Below are 7 crystals of space group P6_3mc with their Debye temperature and mean nearest-neighbour distance, each calculated with PET-OMat-S using UPET.

```json
[
  {"crystal": "LuScOs4", "elastic Debye temperature (K)": 255.36, "mean nearest-neighbour distance (Å)": 2.7358},
  {"crystal": "CrAlMoC", "elastic Debye temperature (K)": 583.98, "mean nearest-neighbour distance (Å)": 2.1872},
  {"crystal": "HgZnTe2", "elastic Debye temperature (K)": 161.51, "mean nearest-neighbour distance (Å)": 2.7317},
  {"crystal": "CdPbSe2", "elastic Debye temperature (K)": 110.37, "mean nearest-neighbour distance (Å)": 2.7530},
  {"crystal": "Cs6ZnSe4", "elastic Debye temperature (K)": 127.27, "mean nearest-neighbour distance (Å)": 3.1487},
  {"crystal": "ScAlAu", "elastic Debye temperature (K)": 298.29, "mean nearest-neighbour distance (Å)": 2.7204},
  {"crystal": "ZrSiC2", "elastic Debye temperature (K)": 487.28, "mean nearest-neighbour distance (Å)": 1.9683}
]
```

As a rule, the mean nearest-neighbour distance is smaller where the Debye temperature is higher, with some exceptions. LuScOs4 runs against this trend. Its Debye temperature is higher than that of HgZnTe2 (255.36 K against 161.51 K), yet its mean nearest-neighbour distance is larger (2.7358 Å against 2.7317 Å). The mean nearest-neighbour distance ranges from 1.9683 Å for ZrSiC2 to 3.1487 Å for Cs6ZnSe4.